# Density and Young's modulus across crystals of space group R3m that contain nitrogen

I calculated the density and Young's modulus for 11 crystals of space group R3m that contain nitrogen with PET-OMAD-S, using UPET, and put the results in the table below.

| crystal | density (g/cm³) | Young's modulus (GPa) |
|---|---|---|
| AlGa3InN5 | 5.830 | 222.4 |
| In5As2PN2 | 5.871 | 68.6 |
| HfTiN2 | 8.074 | 197.1 |
| Ga2In5N7 | 6.715 | 150.6 |
| ZrHf3CN3 | 12.081 | 387.8 |
| AlGa3P3N | 4.058 | 137.2 |
| Ga7As3N4 | 5.801 | 111.2 |
| YScN2 | 4.208 | 100.6 |
| Hf2Ti2CN3 | 9.961 | 403.7 |
| SrCaNCl | 3.620 | 86.8 |
| Al3Ga2AsN4 | 4.596 | 156.7 |

Of all the crystals listed, ZrHf3CN3 has the highest density and SrCaNCl the lowest density: 12.081 g/cm³ and 3.620 g/cm³, respectively. Crystals with a higher Young's modulus mostly have a higher density as well, though not in every case. AlGa3P3N doesn't fit that tendency. Its Young's modulus is higher than that of In5As2PN2 (137.2 GPa against 68.6 GPa), yet its density is lower (4.058 g/cm³ against 5.871 g/cm³). Averaged over the 3 crystals that contain hafnium, the density is 10.039 g/cm³, compared with 5.087 g/cm³ for the others.